For 12 crystals that contain tellurium, the density, effective electron mass and minimum direct gap listed here come from calculations with r2SCAN, carried out in VASP.

\begin{tabular}{lrrr}
\hline
crystal & density (g/cm³) & electron mass (mₑ) & minimum direct gap (eV) \\
\hline
Mg8TeSe3S4 (P3m1) & 2.836 & 0.3 & 1.92 \\
Mg2TeSe (R3m) & 3.556 & 0.2 & 2.37 \\
Mg3Te2Se (Imm2) & 3.634 & 0.2 & 2.82 \\
MgCd3Te4 (Amm2) & 5.192 & 0.1 & 1.52 \\
Sc2GeTe4 (I-4m2) & 5.465 & 0.5 & 0.51 \\
Cd6Te4SeS (C222) & 5.541 & 0.1 & 1.00 \\
Mg2Hg2Te3S (Pmm2) & 5.649 & 0.1 & 0.77 \\
MgZnHgTe3 (Imm2) & 5.726 & 0.1 & 1.11 \\
CdCuAgSiTe4 (I-4) & 5.751 & 0.1 & 0.62 \\
LaTeCl (P4/nmm) & 5.810 & 0.4 & 0.98 \\
Ge3Sn2Te4Se (Cm) & 5.944 & 0.2 & 0.32 \\
MgCdHg2Te4 (Pmm2) & 6.216 & 0.1 & 0.64 \\
\hline
\end{tabular}

In most cases, the crystals with the larger minimum direct gap turn out to be the ones with the lower density. The trend does not always hold. LaTeCl has a larger minimum direct gap than Sc2GeTe4 (0.98 eV against 0.51 eV), yet its density is higher: 5.810 g/cm³ compared with 5.465 g/cm³. Taken as a group, the 5 crystals that contain selenium reach an average density of 4.302 g/cm³, whereas the rest average 5.687 g/cm³. Mg8TeSe3S4 has the lowest density in the table (2.836 g/cm³), and MgCdHg2Te4 the highest (6.216 g/cm³).